Listed here are minimum direct gaps for 10 crystals that contain phosphorus. They were obtained from calculations with ABINIT at the G0W0@LDA level. All calculations used geometries relaxed beforehand with PBEsol. Mean atomic masses follow from the formula of each crystal and are not results of the calculations.

| crystal | structure | minimum direct gap (eV) | mean atomic mass (u) |
|---|---|---|---|
| AlPO4 | I-4 | 9.08 | 20 |
| GaPO4 | I-4 | 8.23 | 27 |
| AlIn2P3 | P3m1 | 1.85 | 58 |
| AlP | zinc blende | 3.99 | 29 |
| AlInP2 | P3m1 | 2.33 | 51 |
| Al3Sb2P | P3m1 | 0.51 | 59 |
| Ga3As2P | P3m1 | 1.24 | 65 |
| Ga2InP3 | P3m1 | 1.67 | 58 |
| Al2InAsP2 | Cm | 2.30 | 51 |
| KZrPBr2 | P-6m2 | 1.95 | 64 |

Of the crystals listed, AlPO4 has the largest minimum direct gap, at 9.08 eV, and Al3Sb2P the smallest, at 0.51 eV. The mean atomic mass and the minimum direct gap broadly move in opposite directions: a higher mean atomic mass usually comes with a smaller minimum direct gap. KZrPBr2 and Ga2InP3 do not follow this tendency. KZrPBr2 has the higher mean atomic mass (64 u against 58 u), but its minimum direct gap (1.95 eV) is larger than that of Ga2InP3 (1.67 eV).